# Longitudinal speed of sound, mean nearest-neighbour distance and density of states near the Fermi level of crystals that contain chromium

The table lists the longitudinal speed of sound, mean nearest-neighbour distance and density of states near the Fermi level of 6 crystals that contain chromium, calculated with r2SCAN in the unnamed code.

```
crystal  structure  longitudinal speed of sound (km/s)  mean nearest-neighbour distance (Å)  DOS within 0.2 eV of the Fermi level (states/eV per atom)
Cr2N         P-31m                                8.63                                1.907                                                        1.0
Nb5Cr4W     P4/mmm                                5.61                                2.688                                                        0.9
Cr2Al       I4/mmm                                7.76                                2.443                                                        0.8
Cr3Si        Pm-3n                                8.55                                2.306                                                        0.6
Cr3Ge2       P-6m2                                6.32                                2.349                                                        0.6
V2CrFe     Heusler                                7.44                                2.481                                                        0.3
```

Cr2N tops the table in longitudinal speed of sound with 8.63 km/s. Nb5Cr4W sits at the bottom with 5.61 km/s. A higher longitudinal speed of sound usually goes with a smaller mean nearest-neighbour distance in this set. Compare Cr2Al and Cr3Ge2. The longitudinal speed of sound of Cr2Al is higher, 7.76 km/s against 6.32 km/s, yet its mean nearest-neighbour distance of 2.443 Å is larger than the 2.349 Å of Cr3Ge2. Cr2N and Cr3Si have nearly the same longitudinal speed of sound, 8.63 km/s and 8.55 km/s, but clearly different mean nearest-neighbour distances, 1.907 Å and 2.306 Å.